## Comparing distance to the site's neighbours and substitution energy across carbon-doped crystals

The table lists the distance to the site's neighbours and substitution energy of 17 carbon-doped crystals. We calculate all values with PET-OMat-S+D3(BJ) in UPET.

```
crystal     crystal structure                     defect  mean distance to neighbours (Å)  substitution energy (eV)
Hf2Si2SeS                P4mm  C-doped, cell of 24 atoms                             2.35                      4.06
YSc3InN5                 I4mm  C-doped, cell of 50 atoms                             2.35                      4.19
OsAs2                    Pnnm  C-doped, cell of 24 atoms                             2.33                      3.81
BSb               zinc blende  C-doped, cell of 54 atoms                             2.26                      1.88
Ga2InAs3                 P3m1  C-doped, cell of 36 atoms                             2.14                      2.13
TaNO                   P2_1/c  C-doped, cell of 24 atoms                             2.11                      3.70
Ga3As2P                  P3m1  C-doped, cell of 24 atoms                             2.06                      2.56
Ga3AlAs4                 P3m1  C-doped, cell of 32 atoms                             2.06                      2.33
Mg3N2                P6_3/mmc  C-doped, cell of 70 atoms                             2.06                      4.46
Al2GaIn3N6                 Cm  C-doped, cell of 48 atoms                             2.05                      3.58
GaAs              zinc blende  C-doped, cell of 32 atoms                             2.03                      2.01
Al2SeS                  P-6m2  C-doped, cell of 32 atoms                             1.99                      5.09
GaAlN2                     Cm  C-doped, cell of 24 atoms                             1.94                      3.89
SiGe5N8                    Pm  C-doped, cell of 28 atoms                             1.89                      2.68
SiGe3N4O2                  P1  C-doped, cell of 30 atoms                             1.84                      3.09
Si3N4                   I-43d  C-doped, cell of 28 atoms                             1.81                      3.26
Si2N2O                 Cmc2_1  C-doped, cell of 40 atoms                             1.76                      3.51
```

Averaged over the 3 crystals that contain oxygen, the distance to the site's neighbours is 1.90 Å. For the remaining crystals, the mean is 2.09 Å. We find no clear connection between the substitution energy and the distance to the site's neighbours of these crystals.